This page collects the change in volume per atom, distance to the site's neighbours and substitution energy of 6 tin-doped crystals, as calculated with PBE in VASP 6.6.1.

| crystal | crystal structure | defect | change in volume (%) | mean distance to neighbours (Å) | substitution energy (eV) |
|---|---|---|---|---|---|
| AlGaIn2O6 | P-6m2 | Sn-doped, cell of 30 atoms | 1.268 | 2.140 | 0.95 |
| RuBiO3 | R3c | Sn-doped, cell of 30 atoms | -1.205 | 2.325 | -0.28 |
| Al6As3P2N | P31m | Sn-doped, cell of 36 atoms | 1.916 | 2.349 | 2.27 |
| AlIn2As2P | P3m1 | Sn-doped, cell of 24 atoms | 1.425 | 2.635 | 0.96 |
| GaIn3As2P2 | P-4m2 | Sn-doped, cell of 32 atoms | 2.192 | 2.694 | 0.91 |
| Ti6Al16Ir7 | Fm-3m | Sn-doped, cell of 29 atoms | 1.896 | 2.753 | 1.35 |

There is a general tendency here: where the change in volume per atom is larger, the distance to the site's neighbours is usually larger as well. This does not hold for Sn-doped AlGaIn2O6 and Sn-doped RuBiO3. The change in volume per atom of Sn-doped AlGaIn2O6 is larger (1.268 % against -1.205 %), but its distance to the site's neighbours of 2.140 Å is smaller than the 2.325 Å of Sn-doped RuBiO3. Sn-doped GaIn3As2P2 has the largest change in volume per atom in the table, at 2.192 %, while Sn-doped RuBiO3 has the smallest change in volume per atom, at -1.205 %.

The defects are neutral, and their energies are for atoms exchanged with the pure elements.